Work function and density of states near the Fermi level for films that contain titanium

The data set covers 10 films that contain titanium. Their work function and density of states near the Fermi level are computed values, from PBEsol calculations run in SIESTA 5.4.2. Before these calculations, all geometries had been optimised using PBE.

```
crystal          crystal structure    film  work function (eV)  DOS within 0.2 eV of the Fermi level (states/eV per atom)
ZrTiSi2(010)                Pmn2_1  13.5 Å                 2.2                                                       0.54
TiNbSi2(100)                  Immm   7.1 Å                 3.8                                                       0.68
TiRe2Mo(110)               Heusler  11.0 Å                 4.3                                                       0.89
HfTiCN(110)                 P4/mmm   8.9 Å                 3.0                                                       0.24
TiMo(010)                     Cmmm   9.3 Å                 4.2                                                       1.19
TiRu(110)                CsCl type   8.7 Å                 4.3                                                       0.72
Ti5C2N3(100)                  C2/m  13.1 Å                 3.8                                                       0.44
HfTi2N3(110)                I4/mmm   6.5 Å                 2.6                                                       0.36
Ti4Al2CN(10-10)              P-3m1   5.3 Å                 3.9                                                       0.81
Ti3Al2Cu(001)                 P2/m   6.8 Å                 4.2                                                       1.36
```

As a rule, though not without exception, a higher density of states near the Fermi level is accompanied by a larger work function in this set. One counter-example is ZrTiSi2(010), whose density of states near the Fermi level of 0.54 states/eV per atom is higher than the 0.24 states/eV per atom of HfTiCN(110). Even so, its work function is smaller, at 2.2 eV compared with 3.0 eV.